For 12 films with (10-10) faces, the density of states near the Fermi level, net spin moment per atom and surface energy were calculated with PBE using SIESTA and are given below.

| crystal | crystal structure | film | DOS within 0.2 eV of the Fermi level (states/eV per atom) | net moment per atom (μB) | surface energy (J/m²) |
|---|---|---|---|---|---|
| TiCrSe2(10-10) | P-3m1 | 12.7 Å | 0.5 | 0.99 | 0.508 |
| TiCrS2(10-10) | P-3m1 | 8.8 Å | 0.6 | 0.94 | 0.682 |
| MnCrSe2(10-10) | P-3m1 | 13.2 Å | 0.6 | 1.99 | 0.551 |
| CoGe2(10-10) | CdI2 type | 7.9 Å | 0.7 | 0.15 | 0.787 |
| FeGe(10-10) | P6/mmm | 11.5 Å | 0.8 | 0.89 | 1.364 |
| Co2Pd(10-10) | CdI2 type | 9.1 Å | 1.0 | 1.32 | 2.135 |
| FeNi(10-10) | R-3m | 3.6 Å | 1.2 | 1.82 | 2.535 |
| CoPd(10-10) | R-3m | 4.6 Å | 1.3 | 1.14 | 1.826 |
| CoIr(10-10) | NiAs type | 9.2 Å | 1.5 | 1.01 | 2.697 |
| CoRh(10-10) | R-3m | 6.1 Å | 1.5 | 1.32 | 2.388 |
| NiPd(10-10) | P-3m1 | 7.0 Å | 1.7 | 0.53 | 1.548 |
| Ni(10-10) | hcp | 17.2 Å | 2.0 | 0.66 | 2.423 |

In most cases, the density of states near the Fermi level is higher where the surface energy is higher. The trend does not hold for FeNi(10-10) and NiPd(10-10). Although the surface energy of FeNi(10-10) is higher (2.535 J/m² versus 1.548 J/m²), its density of states near the Fermi level, 1.2 states/eV per atom, is lower than that of NiPd(10-10), 1.7 states/eV per atom. With 2.0 states/eV per atom, Ni(10-10) shows the highest density of states near the Fermi level. TiCrSe2(10-10) shows the lowest, with 0.5 states/eV per atom.